Each row is one of 6 crystals of space group Pc that contain sulfur. The columns give the lattice parameter a, minimum direct gap and density. These are calculated values (PBEsol, GPAW).

| crystal | a (Å) | minimum direct gap (eV) | density (g/cm³) |
|---|---|---|---|
| Fe2GeSeS2 | 5.7133 | 0.4 | 6.377 |
| HfTiS4 | 5.8833 | 0.6 | 5.455 |
| ZrHfS4 | 5.9949 | 1.2 | 5.714 |
| ZrSnS4 | 6.0431 | 0.7 | 4.580 |
| Li2ZnSnS4 | 6.3612 | 2.2 | 3.195 |
| Li2MgSnS4 | 6.4192 | 2.5 | 2.672 |

Fe2GeSeS2 has the smallest lattice parameter a of all entries. Li2MgSnS4 has the largest lattice parameter a. As a rule, a larger minimum direct gap comes with a larger lattice parameter a. There may be exceptions. The trend is not strict. For ZrHfS4 the minimum direct gap is 1.2 eV, for ZrSnS4 it is 0.7 eV. So ZrHfS4 has the larger minimum direct gap. But the lattice parameter a of ZrHfS4 (5.9949 Å) is smaller than that of ZrSnS4 (6.0431 Å). Take the 3 crystals that contain tin. On average, their lattice parameter a is 6.2745 Å. The other crystals average 5.8638 Å.